Calculation of substitution energy, distance to the site's neighbours and change in volume per atom for vanadium-doped crystals

Calculated values of the substitution energy, distance to the site's neighbours and change in volume per atom are reported here for 6 vanadium-doped crystals. All calculations were carried out in the unnamed code at the r2SCAN level.

```
crystal  crystal structure                     defect  substitution energy (eV)  mean distance to neighbours (Å)  change in volume (%)
WSi2                I4/mmm  V-doped, cell of 27 atoms                     1.722                           2.6366                  0.99
Au                     fcc  V-doped, cell of 27 atoms                    −0.098                           2.8804                 −0.33
Cr3Se4                 P-1  V-doped, cell of 28 atoms                    −0.721                           2.6254                 −0.55
La2O3                P-3m1  V-doped, cell of 45 atoms                     3.628                           2.5495                 −0.72
MoB2                  R-3m  V-doped, cell of 24 atoms                    −0.682                           2.3033                 −1.06
TaB2                P6/mmm  V-doped, cell of 24 atoms                    −0.244                           2.3933                 −1.54
```

A tendency is seen for the distance to the site's neighbours to rise with the change in volume per atom: a larger change in volume per atom mostly goes with a larger distance to the site's neighbours. One exception is given by V-doped WSi2, whose change in volume per atom (0.99 %) is larger than that of V-doped Au (−0.33 %) while its distance to the site's neighbours (2.6366 Å) is smaller than that of V-doped Au (2.8804 Å). The largest change in volume per atom in the table is found for V-doped WSi2 (0.99 %), the smallest for V-doped TaB2 (−1.54 %). The defects are taken as neutral, and their energies refer to atoms exchanged with the pure elements.